## A table of formation energy, Fermi velocity and Drude plasma energy for crystals that contain carbon

Using r2SCAN in the unnamed plane-wave code, we calculated the formation energy, Fermi velocity and Drude plasma energy of 8 crystals that contain carbon, and the results are listed below.

| crystal | formation energy (eV/atom) | mean Fermi velocity (×10⁵ m/s) | Drude plasma energy (eV) |
|---|---|---|---|
| HfNbC2 (R-3m) | -0.94 | 6.72 | 5.834 |
| NbVCN (R3m) | -0.89 | 4.66 | 5.109 |
| HfNbC2 (P-3m1) | -0.46 | 5.83 | 4.760 |
| HfNbC (R3m) | -0.65 | 4.10 | 4.618 |
| TiTaCN (Pmm2) | -0.82 | 2.81 | 3.785 |
| WMoC2 (Imm2) | -0.22 | 5.54 | 3.654 |
| ZrVC2 (P-6m2) | -0.47 | 4.15 | 3.573 |
| VWSiC (Pmm2) | -0.08 | 2.87 | 3.443 |

On the whole, formation energy and Drude plasma energy pull in opposite directions here: where the formation energy is higher, the Drude plasma energy is usually lower. Exceptions exist. For HfNbC2 (P-3m1), the formation energy is -0.46 eV/atom and the Drude plasma energy 4.760 eV, for TiTaCN they are -0.82 eV/atom and 3.785 eV, so the formation energy of HfNbC2 (P-3m1) is higher while its Drude plasma energy is higher. Of the crystals listed, 4 contain niobium. Their mean formation energy is -0.73 eV/atom, while the others have a mean of -0.40 eV/atom.